### Results for crystals that contain oxygen: band gap and effective electron mass

The table lists the band gap and effective electron mass of 15 crystals that contain oxygen, as calculated at the mBJ level with VASP 6.6.1. The crystal structures had been relaxed beforehand with r2SCAN.

\begin{tabular}{lrrr}
\hline
crystal & structure & band gap (eV) & electron mass (mₑ) \\
\hline
Y4SiO8 & C2/m & 5.21 & 1.520 \\
La2TiSnO6 & R-3 & 1.52 & 1.322 \\
LaScAl2O6 & P4/mmm & 2.69 & 1.285 \\
Sr3WO6 & Fm-3m & 3.96 & 1.054 \\
Li8GeSnO8 & Amm2 & 5.19 & 0.781 \\
Ca2NbBiO6 & I4/m & 2.57 & 0.684 \\
Li2SnO3 & Cmc2\_1 & 3.95 & 0.654 \\
Ca2ZrHfO6 & Fm-3m & 4.62 & 0.648 \\
Ba3HfSnO7 & I4mm & 4.08 & 0.617 \\
InAu2BiO4 & P-3m1 & 1.34 & 0.617 \\
HfSnO4 & Pnc2 & 4.63 & 0.541 \\
AgAu3Bi4O8 & Imm2 & 1.83 & 0.457 \\
Mg7ZnO8 & P2/m & 5.75 & 0.436 \\
BaSr2Sn4PbO12 & I4/mmm & 2.66 & 0.264 \\
BaCaSn2O6 & Amm2 & 2.61 & 0.251 \\
\hline
\end{tabular}

Among the crystals listed, the effective electron mass is largest for Y4SiO8, at 1.520 mₑ, and smallest for BaCaSn2O6, at 0.251 mₑ. No systematic dependence of the band gap on the effective electron mass can be discerned from these data.